For 11 crystals that contain oxygen we list here the mean nearest-neighbour distance and band gap, which were obtained from calculations with r2SCAN+SOC, carried out in the unnamed plane-wave code.

| crystal | mean nearest-neighbour distance (Å) | band gap (eV) |
|---|---|---|
| Cd3HgO4 (Pm-3m) | 2.373 | 0.000 |
| La3InO (Pm-3m) | 2.753 | 0.000 |
| Cd2SnO4 (Pbam) | 2.128 | 1.131 |
| SnO2 (P4_2/nmc) | 2.018 | 1.710 |
| K2TaNbO6 (P4/mmm) | 2.160 | 1.982 |
| PbTiO3 (P4mm) | 1.979 | 2.127 |
| NaTaO3 (cubic perovskite) | 2.135 | 2.661 |
| HfSnO4 (I4_1/amd) | 1.961 | 3.134 |
| SrO2 (I4/mmm) | 1.857 | 3.471 |
| MgTiO3 (R-3) | 1.900 | 4.056 |
| HfO2 (P4_2/nmc) | 2.057 | 5.278 |

A tendency can be seen between the two properties, in that a larger mean nearest-neighbour distance usually comes with a smaller band gap. Compare NaTaO3 and SnO2. Although the mean nearest-neighbour distance of NaTaO3 is larger (2.135 Å against 2.018 Å), its band gap (2.661 eV) is larger than the 1.710 eV of SnO2. Another departure occurs between HfO2 and HfSnO4. Here HfO2 combines the larger mean nearest-neighbour distance, 2.057 Å as against 1.961 Å, with a band gap of 5.278 eV that is larger than that of HfSnO4 (3.134 eV).